**Films with (110) faces: surface energy, work function and mean nearest-neighbour distance**

For 9 films with (110) faces, the surface energy, work function and mean nearest-neighbour distance were calculated with PW91, using SIESTA. The values are given in the table below.

```
crystal       crystal structure    film  surface energy (J/m²)  work function (eV)  mean nearest-neighbour distance (Å)
SnSb(110)                P4/mmm   8.7 Å                   0.41               3.864                                 2.96
AgAu(110)                P4/mmm  10.3 Å                   1.10               4.478                                 2.90
Au(110)                     bcc   7.0 Å                   1.11               5.142                                 2.86
ScAg(110)             CsCl type   4.9 Å                   1.24               3.120                                 2.82
Al2Pt(110)         antifluorite  10.5 Å                   1.39               4.304                                 2.55
Cu(110)                     fcc  10.1 Å                   1.93               4.194                                 2.52
Co2NiIr(110)               Pmmm   4.2 Å                   2.35               4.818                                 2.46
ZnCdO2(110)              P4/mmm   6.8 Å                   0.61               4.553                                 2.19
Ti2CN(110)               P4/mmm   6.4 Å                   1.52               3.375                                 2.10
```

Within this table, the surface energy gives no clear indication of the work function. In this set, the work function is largest for Au(110) and smallest for ScAg(110), with values of 5.142 eV and 3.120 eV.